What follows is a table of density, volume per atom and formation energy for 19 crystals of space group R3m that contain antimony, computed with VASP at the PBE level. The mean atomic mass in the table is not a result of the calculations but follows directly from the chemical formula.

```
crystal      density (g/cm³)  volume per atom (Å³)  formation energy (eV/atom)  mean atomic mass (u)
Al8SbP7                2.631                21.869                      −0.535                  34.7
Fe3SbO7                4.505                13.448                      −1.057                  36.5
B5Sb3As2               5.675                16.654                       0.278                  56.9
Ga7SbAs3N3             5.427                19.159                       0.008                  62.6
Al3BSb3As              4.314                25.593                       0.020                  66.5
Ga5Sb3As2              5.216                27.497                      −0.206                  86.4
Ga5Sb4P                5.118                28.117                      −0.165                  86.7
Ga4InSb3As2            5.243                28.786                      −0.168                  90.9
Ga7Sb6As               5.264                29.144                      −0.175                  92.4
AlIn6Sb4P3             4.935                31.145                      −0.125                  92.6
CdSnSbP                5.135                31.033                      −0.054                  96.0
AlIn3Sb3As             5.101                33.028                      −0.151                 101.5
AlGa3In3Sb7            5.181                32.807                      −0.125                 102.4
Al2GaIn4Sb7            5.045                33.740                      −0.119                 102.5
GaInSb2                5.341                33.273                      −0.121                 107.0
In7Ag4Sb               7.333                25.605                      −0.020                 113.1
Ga5Bi2Sb3              5.987                31.395                      −0.085                 113.2
AgSbTe2                5.462                36.851                      −0.001                 121.2
In7Au4Sb               9.425                25.154                      −0.212                 142.8
```

Among the crystals listed, the largest volume per atom belongs to AgSbTe2 (36.851 Å³) and the smallest volume per atom to Fe3SbO7 (13.448 Å³). Across the table, crystals with a higher mean atomic mass tend to have a larger volume per atom as well, although the trend is not strict. One departure from this trend is In7Au4Sb: its mean atomic mass of 142.8 u is higher than that of AlIn6Sb4P3 (92.6 u), yet its volume per atom, 25.154 Å³, is smaller than the 31.145 Å³ of AlIn6Sb4P3. A further exception is In7Ag4Sb, which has a higher mean atomic mass than CdSnSbP (113.1 u against 96.0 u), yet its volume per atom, at 25.605 Å³, is smaller than that of CdSnSbP, which is 31.033 Å³. Whether every crystal in this set can be made is not something these calculations reveal, and some of the structures exist only on paper.